The table below collects the mean nearest-neighbour distance and surface energy for 10 films that contain sodium, computed with PET-MAD-S 1.6+D3(BJ) in UPET.

| crystal | crystal structure | film | mean nearest-neighbour distance (Å) | surface energy (J/m²) |
|---|---|---|---|---|
| NaBiS2(010) | Fdd2 | 5.8 Å | 2.5929 | 0.410 |
| NaBr(110) | rock salt | 10.5 Å | 2.8902 | 0.429 |
| Na3Li3I2Cl4(110) | P2/m | 3.5 Å | 2.4300 | 0.429 |
| Na4ZnCdS4(001) | I222 | 16.3 Å | 2.5413 | 0.467 |
| NaF(001) | rock salt | 9.3 Å | 2.2807 | 0.538 |
| Na6BiSb(11-20) | P-6m2 | 8.0 Å | 3.0373 | 0.541 |
| NaS(11-20) | P6_3/mmc | 8.9 Å | 2.4515 | 0.622 |
| Na2PdC2(11-20) | P-3m1 | 6.7 Å | 1.8930 | 0.637 |
| NaSnN(11-20) | P6_3mc | 10.0 Å | 2.1778 | 0.987 |
| NaLi2Sc3N3Cl3(010) | Cm | 15.0 Å | 2.1916 | 1.348 |

Broadly, crystals with a larger mean nearest-neighbour distance have a lower surface energy, though not every pair follows this. Not every pair fits. With 3.0373 Å, Na6BiSb(11-20) has a larger mean nearest-neighbour distance than Na3Li3I2Cl4(110) (2.4300 Å), and still its surface energy of 0.541 J/m² is higher than that of Na3Li3I2Cl4(110), 0.429 J/m².